**Calculated volume per atom and elastic constant C44 for crystals that contain aluminium**

Here we have 8 crystals that contain aluminium, and for each one the table lists the volume per atom and elastic constant C44, which we calculated with PBEsol in Quantum ESPRESSO.

| crystal | volume per atom (Å³) | C44 (GPa) |
|---|---|---|
| BaAl2Te4 (I422) | 33.986 | 18.81 |
| Al2Pd (antifluorite) | 16.995 | 40.57 |
| Al2S3 (R-3c) | 17.086 | 51.60 |
| Al3InP4 (I-42m) | 21.502 | 54.97 |
| AlPd (P2_13) | 14.264 | 68.38 |
| TiAlRu2 (Heusler) | 13.665 | 102.46 |
| TiAl2Ru (F-43m) | 14.148 | 119.48 |
| AlFe (CsCl type) | 11.514 | 154.89 |

If you sort by elastic constant C44, the volume per atom mostly goes down, so a higher elastic constant C44 tends to come with a smaller volume per atom. If you compare Al3InP4 with Al2Pd, it goes against the trend. Al3InP4 has the higher elastic constant C44 (54.97 GPa against 40.57 GPa), and still its volume per atom (21.502 Å³) is larger than that of Al2Pd (16.995 Å³). The elastic constant C44 spans from 18.81 GPa for BaAl2Te4 up to 154.89 GPa for AlFe.